For 19 crystals with the half-Heusler structure, density of states near the Fermi level, lattice parameter a, Fermi velocity and density were calculated with r2SCAN in VASP and are given in the table.

| crystal | DOS within 0.2 eV of the Fermi level (states/eV per atom) | a (Å) | mean Fermi velocity (×10⁵ m/s) | density (g/cm³) |
|---|---|---|---|---|
| NiSiAs | 0.5 | 5.644 | 6.26 | 6.0 |
| ZnAuAs | 0.2 | 6.151 | 7.91 | 9.6 |
| YPdGe | 1.0 | 6.394 | 2.98 | 6.8 |
| PtSiPb | 0.4 | 6.332 | 8.65 | 11.3 |
| HfRuSi | 1.2 | 6.001 | 3.33 | 9.5 |
| ZnHgAs | 0.5 | 6.466 | 7.39 | 8.4 |
| AlCuPt | 0.4 | 5.709 | 9.32 | 10.2 |
| InCuAu | 0.4 | 6.216 | 11.24 | 10.4 |
| AlCoNi | 1.4 | 5.464 | 2.13 | 5.9 |
| LaPtSn | 1.9 | 6.864 | 1.71 | 9.3 |
| CaHgBi | 0.7 | 7.229 | 4.80 | 7.9 |
| InCdGe | 0.5 | 6.699 | 8.69 | 6.6 |
| YPtSn | 1.0 | 6.621 | 3.39 | 9.2 |
| MgHgSb | 0.6 | 6.850 | 7.06 | 7.2 |
| LaPdSn | 1.7 | 6.862 | 1.92 | 7.5 |
| InNiBi | 0.4 | 6.384 | 7.80 | 9.8 |
| TiAlMo | 1.4 | 6.090 | 2.27 | 5.0 |
| MgCuBi | 0.2 | 6.367 | 7.84 | 7.6 |
| VWSi | 0.6 | 5.887 | 3.96 | 8.6 |

In most pairs of crystals, the one with the higher Fermi velocity had the lower density of states near the Fermi level. Against this tendency, InCdGe had a higher Fermi velocity than InNiBi (8.69 ×10⁵ m/s and 7.80 ×10⁵ m/s) but a higher density of states near the Fermi level (0.5 states/eV per atom and 0.4 states/eV per atom). Averaged over the 3 crystals that contain copper, the Fermi velocity was 9.47 ×10⁵ m/s. For the rest it was 5.02 ×10⁵ m/s. Of the crystals listed, InCuAu had the highest Fermi velocity, 11.24 ×10⁵ m/s, and LaPtSn the lowest Fermi velocity, 1.71 ×10⁵ m/s.